Crystals of space group P4mm that contain sulfur: band gaps

Here you will find calculated values of the band gaps for 7 crystals of space group P4mm that contain sulfur. The calculations were done with PBE in FLEUR. The calculations use structures that had first been relaxed with PBEsol. Unlike the other columns, the mean atomic mass was not calculated but taken from the formula of each crystal. The band gaps from PBE usually come out smaller than measured band gaps.

```
crystal    mean atomic mass (u)  band gap (eV)
Na2Mg2CS                  23.11           0.69
Li2Mg2CS                  17.76           1.18
Pb4TeSe2S                143.30           0.37
Hf2Si2SeS                 87.36           0.00
Mg2Ag2CS                  51.40           0.43
SrHfSb2S2                 95.62           0.00
Zr2Si2SeS                 58.27           0.00
```

Averaged over the 3 crystals that contain carbon, the band gap is 0.77 eV. For the remaining crystals the mean is 0.09 eV. As a general tendency, the band gap is smaller where the mean atomic mass is higher. Pb4TeSe2S and Hf2Si2SeS go against this tendency. The mean atomic mass of Pb4TeSe2S (143.30 u) is higher than that of Hf2Si2SeS (87.36 u), yet its band gap (0.37 eV) is larger than the band gap of Hf2Si2SeS (0.00 eV).